### Calculated net spin moment per atom and density of states near the Fermi level of crystals that contain iron

Calculations with VASP at the rev-vdW-DF2 level have now been completed for 13 crystals that contain iron, and the table gives their net spin moment per atom and density of states near the Fermi level. Before these calculations, all structures were relaxed with PBEsol. The mean atomic mass is not a calculated result but follows from the formula.

```
crystal,structure,net moment per atom (μB),DOS within 0.2 eV of the Fermi level (states/eV per atom),mean atomic mass (u)
Fe3CoNiPd,Amm2,1.72,0.870,65
Fe2Co3Ni3,Pmmm,1.48,0.839,58
ScHfFe4,F-43m,0.94,0.823,74
FeCo2,P-6m2,1.41,1.576,58
CaScFe4,F-43m,0.89,0.857,51
FeCoNiPt,Pmmm,1.37,0.704,92
CaZrFe4,F-43m,0.89,0.762,59
CaHfFe4,F-43m,0.89,0.804,74
FeP,Pnma,0.18,0.460,43
CaTaFe4,F-43m,0.96,0.801,74
FeCo3,P4/mmm,1.79,1.107,58
La2AlFeO6,P4/mmm,0.22,0.258,46
Fe2AsBr,P-6m2,0.91,0.920,67
```

In general, the density of states near the Fermi level is higher where the net spin moment per atom is larger, with some exceptions. For FeCoNiPt and CaScFe4, things go the other way: FeCoNiPt leads in net spin moment per atom with 1.37 μB against 0.89 μB, but its density of states near the Fermi level is lower, at 0.704 states/eV per atom compared with 0.857 states/eV per atom. Another exception concerns Fe2Co3Ni3 and Fe2AsBr. With 1.48 μB against 0.91 μB, Fe2Co3Ni3 has the larger net spin moment per atom of the two, but its density of states near the Fermi level (0.839 states/eV per atom) is lower than that of Fe2AsBr (0.920 states/eV per atom). Among these crystals, FeCo2 has the highest density of states near the Fermi level (1.576 states/eV per atom) and La2AlFeO6 the lowest (0.258 states/eV per atom).